**Density of states near the Fermi level, surface energy, work function and mean nearest-neighbour distance in films with (110) faces**

I ran r2SCAN calculations in the unnamed plane-wave code on 17 films with (110) faces to get their density of states near the Fermi level, surface energy, work function and mean nearest-neighbour distance. The table gives the results.

\begin{tabular}{lrrrrrr}
\hline
crystal & crystal structure & film & DOS within 0.2 eV of the Fermi level (states/eV per atom) & surface energy (J/m²) & work function (eV) & mean nearest-neighbour distance (Å) \\
\hline
HfTi2CN2(110) & I4/mmm & 6.6 Å & 0.27 & 1.39 & 2.900 & 2.10 \\
TaMoN(110) & P4/nmm & 10.8 Å & 0.35 & 2.53 & 3.766 & 2.15 \\
LaInCu2(110) & Heusler & 9.6 Å & 0.66 & 1.00 & 2.953 & 2.77 \\
SrCu2N2(110) & P2/m & 5.0 Å & 0.73 & 0.22 & 2.544 & 1.99 \\
InAs(110) & rock salt & 12.0 Å & 0.46 & 0.59 & 4.802 & 2.75 \\
Ti2ZnSn(110) & Pmmm & 9.5 Å & 0.98 & 1.32 & 4.241 & 2.80 \\
Ti4CO(110) & I4\_1md & 7.4 Å & 1.12 & 2.81 & 3.326 & 2.06 \\
TiTa3(110) & Fm-3m & 4.7 Å & 1.21 & 2.35 & 4.465 & 2.65 \\
Mg2TaPt3(110) & P4/mmm & 8.1 Å & 0.55 & 1.90 & 4.474 & 2.71 \\
LaPt2Si2(110) & P4/nmm & 8.5 Å & 0.27 & 1.26 & 3.977 & 2.56 \\
CuSn4(110) & Ccce & 5.6 Å & 0.39 & 0.35 & 4.449 & 2.68 \\
AlPd(110) & P2\_13 & 6.9 Å & 0.40 & 1.82 & 4.637 & 2.51 \\
FeNi(110) & P4/mmm & 8.7 Å & 0.78 & 2.57 & 4.607 & 2.48 \\
Cu(110) & fcc & 11.3 Å & 0.27 & 1.82 & 4.381 & 2.47 \\
Mg2ZnAg(110) & Heusler & 9.4 Å & 0.34 & 0.84 & 4.046 & 2.84 \\
ZrHfN2(110) & P4/mmm & 4.5 Å & 0.50 & 1.64 & 2.731 & 2.21 \\
MgTi(110) & CsCl type & 9.4 Å & 1.31 & 1.24 & 3.669 & 2.78 \\
\hline
\end{tabular}

The density of states near the Fermi level and the surface energy appear unrelated here.